I calculated the longitudinal speed of sound, Poisson's ratio, lattice parameter c and shear modulus of 6 crystals of space group P-31m that contain nickel with MACE-MPA-0, using MACE, and the values are collected below.

| crystal | longitudinal speed of sound (km/s) | Poisson's ratio | c (Å) | shear modulus (GPa) |
|---|---|---|---|---|
| Fe7Ni2 | 4.62 | 0.39 | 6.27 | 30.01 |
| Co7Ni2 | 6.29 | 0.28 | 6.11 | 108.76 |
| Ni2Rh7 | 6.14 | 0.29 | 6.53 | 124.74 |
| MgNi5Te6 | 3.92 | 0.35 | 5.56 | 26.15 |
| Ni2Ir7 | 5.48 | 0.29 | 6.56 | 173.81 |
| NiAuSn2 | 3.56 | 0.35 | 5.31 | 28.98 |

At the top of the range in lattice parameter c is Ni2Ir7 with 6.56 Å, at the bottom NiAuSn2 with 5.31 Å. In general, where the shear modulus is higher, the lattice parameter c tends to be larger too. One exception is Co7Ni2: its shear modulus is higher than that of Fe7Ni2 (108.76 GPa against 30.01 GPa), yet its lattice parameter c is smaller (6.11 Å against 6.27 Å).